The table lists the mean nearest-neighbour distance and density of states near the Fermi level of 11 crystals of four elements, calculated with PBE+D3(BJ) in VASP.

| crystal | structure | mean nearest-neighbour distance (Å) | DOS within 0.2 eV of the Fermi level (states/eV per atom) |
|---|---|---|---|
| Hf2TaSe2S4 | P-3m1 | 2.5403 | 0.276 |
| NbBiTe2Se2 | P-6m2 | 2.8941 | 0.677 |
| AuBiNF | P3m1 | 2.2668 | 0.426 |
| AlPd3Bi2Br2 | I-4m2 | 2.7658 | 0.320 |
| TaPtSe2S2 | C2/m | 2.4727 | 0.586 |
| VGaSe2S2 | Pm | 2.3877 | 0.483 |
| HfTaVS6 | P3m1 | 2.4530 | 0.351 |
| AlPd3Bi2I2 | I-4m2 | 2.8337 | 0.386 |
| GaAgSb2Se5 | P3m1 | 2.7427 | 0.223 |
| InGeSbSe4 | R3m | 2.6788 | 0.363 |
| VTlP2Br2 | P-6m2 | 2.6662 | 0.505 |

The data give no sign of a clear connection between density of states near the Fermi level and mean nearest-neighbour distance. The highest density of states near the Fermi level in the table belongs to NbBiTe2Se2 (0.677 states/eV per atom), the lowest to GaAgSb2Se5 (0.223 states/eV per atom).